Calculated gap between filled and empty levels and distance to the site's neighbours for point defects in crystals that contain zirconium

For 8 point defects in crystals that contain zirconium, gap between filled and empty levels and distance to the site's neighbours were calculated with r2SCAN in VASP. The table sums up what came out.

| crystal | crystal structure | defect | gap between filled and empty levels (eV) | mean distance to neighbours (Å) |
|---|---|---|---|---|
| ZrSiGeSnO8 | Pm | 6.25% N | 1.75 | 2.000 |
| ZrBN2Cl | I-4m2 | C-doped, cell of 25 atoms | 1.35 | 1.453 |
| ZrGeO4 | I4_1/a | 10% Si | 4.55 | 1.663 |
| Zr3Si3N8 | R3 | O-doped, cell of 28 atoms | 0.00 | 1.999 |
| ZrSnSe2S2 | Cc | Al-doped, cell of 24 atoms | 0.00 | 2.527 |
| Zr3HfO8 | Pmm2 | V-doped, cell of 24 atoms | 0.72 | 1.855 |
| LiZrAlPd | F-43m | Ta-doped, cell of 32 atoms | 0.00 | 2.685 |
| ZrCdSb2 | P3m1 | 25% Cu | 0.00 | 2.669 |

Sorting by gap between filled and empty levels mostly sorts by distance to the site's neighbours in reverse: crystals with a larger gap between filled and empty levels generally show a smaller distance to the site's neighbours. ZrSiGeSnO8 with 6.25% N goes against this: its gap between filled and empty levels is larger than that of V-doped Zr3HfO8 (1.75 eV against 0.72 eV), yet its distance to the site's neighbours is larger (2.000 Å against 1.855 Å). If we split the table, the 3 crystals that contain oxygen come to 2.34 eV on average for gap between filled and empty levels, and the remaining ones to 0.27 eV.